For 6 point defects in crystals that contain sulfur, maximum gap near the Fermi level and maximum atomic spin moment were calculated with TASK in GPAW 26.7.0 and are given in the table. These calculations used structures relaxed previously with r2SCAN.

```
crystal,crystal structure,defect,max. gap near the Fermi level (eV),max. spin moment of an atom (μB)
Zn5Cd2Se2S5,R3m,"Sb-doped, cell of 42 atoms",1.50,0.3
ZrP2S6,P4_2/m,"Pb-doped, cell of 36 atoms",1.00,0.3
SiS2,I-42d,"Ni-doped, cell of 24 atoms",2.90,1.0
ZnS,P6_3mc,"Ti-doped, cell of 36 atoms",2.15,1.4
CdS,wurtzite,25% Ti,2.33,1.5
Cu2ZnSnS4,I-4,"Mo-doped, cell of 40 atoms",1.00,1.7
```

The data gave no sign of a clear link between maximum gap near the Fermi level and maximum atomic spin moment.